The table lists the mean nearest-neighbour distance, formation energy and density of 13 crystals that contain tungsten, as calculated at the rev-vdW-DF2 level with CP2K. The mean atomic mass was determined from the formula of each crystal, not from the calculations.

```
crystal	mean nearest-neighbour distance (Å)	formation energy (eV/atom)	density (g/cm³)	mean atomic mass (u)
WSnS4 (Pmn2_1)	2.4238	-0.538	5.43	72
Nb2WMoSe4S4 (Pm)	2.4734	-0.942	6.26	76
TaWCN (Cm)	2.1834	-0.802	15.26	98
W2MoSe2S4 (Cm)	2.4416	-0.880	7.26	83
ReW3Se6S2 (P3m1)	2.5063	-0.530	8.83	106
W3Si4Ge2 (C2/m)	2.6201	-0.059	10.40	90
Zr2WMoN4 (Cm)	2.2014	-1.094	9.60	65
W3MoTe4S4 (Pm)	2.5325	-0.483	8.01	107
WSnTe4 (P-6m2)	2.9560	0.090	7.63	135
TiW2MoSe8 (Pmm2)	2.5526	-0.658	7.43	95
WMo3Se3S5 (Pm)	2.4448	-0.910	6.30	72
Zn6WMoN8 (Pm)	1.9399	-0.385	6.54	49
Hf2TaNbWC5 (Cm)	2.2190	-0.764	12.84	87
```

A higher mean atomic mass is, in most cases, accompanied by a larger mean nearest-neighbour distance. TaWCN goes against this: its mean atomic mass is higher than that of Nb2WMoSe4S4 (98 u against 76 u), yet its mean nearest-neighbour distance is smaller (2.1834 Å against 2.4734 Å). The largest mean nearest-neighbour distance in the table is found for WSnTe4 (2.9560 Å), and the smallest for Zn6WMoN8 (1.9399 Å).